We calculated the density and mean nearest-neighbour distance of 8 crystals that contain lead. The method was PBEsol. The program was GPAW 26.7.0. The results are collected in the table below.

| crystal | structure | density (g/cm³) | mean nearest-neighbour distance (Å) |
|---|---|---|---|
| SiPbS3 | R3c | 4.12 | 2.2202 |
| TlPbI3 | cubic perovskite | 5.62 | 3.3373 |
| Cd2Pb2SeS3 | P3m1 | 5.74 | 2.6405 |
| BeCd2PbSe4 | Pmm2 | 5.97 | 2.4646 |
| HgPbSeS | P3m1 | 6.79 | 2.6541 |
| SiGe2Sn2Pb3 | Fmm2 | 6.80 | 2.6760 |
| TiPbTeO2 | P4mm | 7.21 | 2.2145 |
| Pb4Se3S | Pmm2 | 8.24 | 2.9916 |

The mean nearest-neighbour distance is largest for TlPbI3. Its value is 3.3373 Å. The mean nearest-neighbour distance is smallest for TiPbTeO2. Its value is 2.2145 Å. We looked for a connection between the density and the mean nearest-neighbour distance. In this table, none is clearly visible.